Surface energy and net spin moment per atom of films that contain nickel

The surface energy and net spin moment per atom given here for 11 films that contain nickel are results of PBEsol calculations run in the unnamed code.

```
crystal          crystal structure    film  surface energy (J/m²)  net moment per atom (μB)
MnFeNiPt(11-20)                R3m   4.0 Å                    2.3                     1.908
Fe5CoNi4(110)                 P2/m   8.5 Å                    2.9                     1.754
FeNi(100)                     C2/m   8.1 Å                    2.3                     1.660
Fe2CoNi2(110)               I4/mmm   7.0 Å                    2.8                     1.650
Mn2CoNiP2(010)              P2_1/m   3.4 Å                    2.3                     1.192
FeNiB(010)                    Ima2   7.5 Å                    3.2                     0.806
MnNiF6(11-20)                  R-3   9.9 Å                    0.9                     0.625
Ni3Pd(110)                    Pmmm   4.1 Å                    2.0                     0.620
ScMnNi2P2(010)              Pmc2_1   6.9 Å                    1.9                     0.451
NiMoO4(110)                   Cmcm  14.1 Å                    2.1                     0.332
NiCuO4(110)                   Imma   6.0 Å                    0.9                     0.167
```

- Crystals that contain iron, 5 in number, have a mean surface energy of 2.7 J/m², while the rest average 1.7 J/m².
- In general, the net spin moment per atom is larger where the surface energy is higher.
- FeNiB(010) and MnFeNiPt(11-20) are one exception to this tendency: FeNiB(010) has the higher surface energy (3.2 J/m² against 2.3 J/m²), yet its net spin moment per atom is smaller (0.806 μB against 1.908 μB).